For 9 crystals of space group Pnma, the Debye temperature, linear thermal expansion coefficient at 300 K and density were calculated in VASP at the PBEsol level and are listed in the table.

```
crystal  elastic Debye temperature (K)  linear thermal expansion at 300 K (×10⁻⁶/K)  density (g/cm³)
HfRuSi                           383.4                                          6.1            11.00
NbPdSi                           445.5                                          7.6             8.50
TlAgS                            141.8                                         17.1             8.30
TiPdSi                           502.7                                          8.1             6.98
PbBr2                            112.5                                         27.0             6.82
TiNiSi                           619.5                                          8.1             5.82
ZrSi                             532.0                                          7.1             5.72
Sr2Si                            238.0                                         16.5             3.51
Mg2Ge                            334.1                                         20.2             3.38
```

The largest linear thermal expansion coefficient at 300 K in the table belongs to PbBr2 (27.0 ×10⁻⁶/K), the smallest to HfRuSi (6.1 ×10⁻⁶/K). Crystals with a higher Debye temperature mostly have a smaller linear thermal expansion coefficient at 300 K. TiNiSi goes against this tendency. Its Debye temperature is higher than that of HfRuSi (619.5 K against 383.4 K), yet its linear thermal expansion coefficient at 300 K is larger (8.1 ×10⁻⁶/K against 6.1 ×10⁻⁶/K). Averaged over the 6 crystals that contain silicon, the linear thermal expansion coefficient at 300 K is 8.9 ×10⁻⁶/K. For the rest it is 21.4 ×10⁻⁶/K.